### Table of mean nearest-neighbour distance and density for crystals of space group P-3m1 that contain silver

Here we list mean nearest-neighbour distance and density for 14 crystals of space group P-3m1 that contain silver. The calculations used PBEsol and were run in the unnamed plane-wave code. The mean atomic mass is given by the formula of each crystal. It is not a result of the calculations.

| crystal | mean atomic mass (u) | mean nearest-neighbour distance (Å) | density (g/cm³) |
|---|---|---|---|
| Li2AgHF2 | 26.8 | 2.0831 | 4.46 |
| Al6Ni3Ag | 44.6 | 2.4670 | 5.13 |
| Al3Ag2 | 59.3 | 2.5810 | 5.63 |
| Ag2AuCl3 | 86.5 | 2.7229 | 7.11 |
| Ag2AuBr3 | 108.7 | 2.8320 | 7.93 |
| AgSn3 | 116.0 | 3.0519 | 8.05 |
| Ag2AuI3 | 132.2 | 2.9741 | 8.31 |
| In3Ag2 | 112.0 | 2.8571 | 8.36 |
| CoCu2Ag3Sn6 | 101.8 | 2.6388 | 8.49 |
| Ag3Sn | 110.6 | 2.8641 | 9.77 |
| Ga2Ag9Sn | 102.4 | 2.8433 | 10.00 |
| InAg3 | 109.6 | 2.8835 | 10.00 |
| Ag3Pd2 | 107.3 | 2.6489 | 10.01 |
| AgAu5Sn6 | 150.4 | 2.8049 | 11.10 |

Sorting by mean nearest-neighbour distance roughly sorts by mean atomic mass too. Crystals with a larger mean nearest-neighbour distance mostly have a higher mean atomic mass. InAg3 is an exception. Its mean nearest-neighbour distance is larger than that of AgAu5Sn6 (2.8835 Å against 2.8049 Å). Yet its mean atomic mass is lower: 109.6 u against 150.4 u. The largest mean nearest-neighbour distance belongs to AgSn3 (3.0519 Å). The smallest mean nearest-neighbour distance belongs to Li2AgHF2 (2.0831 Å).